The table that follows reports the mean nearest-neighbour distance, band gap and Young's modulus of 8 crystals of space group P2, each calculated with PBEsol in the unnamed plane-wave code.

```
crystal,mean nearest-neighbour distance (Å),band gap (eV),Young's modulus (GPa)
SiCO4,1.4427,6.42,182.28
MgTiTa2O8,1.9247,2.81,210.73
Sc2TaNbO8,1.9455,3.72,185.81
MgZrTa2O8,1.9527,3.87,182.62
MgHfTa2O8,1.9528,3.98,196.42
Ta3Mo3C4N2,2.1886,0.00,563.11
Ta3Mo3C5N,2.1900,0.00,519.74
ZrTaNbSi6,2.5909,0.00,328.66
```

Of all the entries, Ta3Mo3C4N2 reaches the highest Young's modulus, 563.11 GPa, whereas SiCO4 shows the lowest, 182.28 GPa. As a rule, though not without exceptions, a larger band gap goes along with a lower Young's modulus in this set. An exception is MgHfTa2O8: its band gap is larger than that of Sc2TaNbO8 (3.98 eV against 3.72 eV), yet its Young's modulus is higher (196.42 GPa against 185.81 GPa). The mean Young's modulus is 191.57 GPa among the 5 crystals that contain oxygen and 470.50 GPa among the rest. The series MgTiTa2O8 210.73 GPa, MgZrTa2O8 182.62 GPa, MgHfTa2O8 196.42 GPa, in which a single element moves down its group, shows no monotonic change in the Young's modulus.